Here we collect calculated values of the electron affinity and mean nearest-neighbour distance for 16 films with (001) faces. Every value comes from r2SCAN calculations run in VASP.

```
crystal,crystal structure,film,electron affinity (eV),mean nearest-neighbour distance (Å)
SiGeO4(001),P-42_1m,5.6 Å,4.7,1.68
SiO2(001),rutile,12.1 Å,3.6,1.72
NbAlO4(001),C2/m,12.3 Å,3.4,1.86
MgF2(001),rutile,7.5 Å,1.3,1.91
NbInO4(001),P2/c,10.3 Å,3.9,1.93
TiO2(001),I4_1/amd,7.2 Å,4.6,1.94
TaNO(001),C2/m,19.2 Å,4.2,1.94
MoO2(001),Fd-3m,8.1 Å,4.1,1.94
MgO(001),rock salt,12.5 Å,1.1,2.09
BaCeO3(001),Pnma,6.2 Å,2.7,2.24
ZnS(001),P4_2/mnm,11.4 Å,3.3,2.27
IrSi(001),P2_13,4.7 Å,4.7,2.39
PdSe2(001),Pa-3,6.2 Å,5.2,2.47
MgS(001),rock salt,15.5 Å,2.3,2.56
Ag2Te(001),P2_1/c,15.2 Å,4.3,2.81
KI(001),–,"8 Å, K at the surface",1.5,3.44
```

The largest electron affinity in the table belongs to PdSe2(001), at 5.2 eV, and the smallest to MgO(001), at 1.1 eV. Knowing the mean nearest-neighbour distance of a crystal here tells us little about its electron affinity.

Compare MgF2(001) and MoO2(001): their mean nearest-neighbour distances are almost equal, at 1.91 Å and 1.94 Å, whereas their electron affinities differ markedly, at 1.3 eV and 4.1 eV. The 3 crystals that contain magnesium have a mean electron affinity of 1.6 eV, the others a mean of 3.9 eV.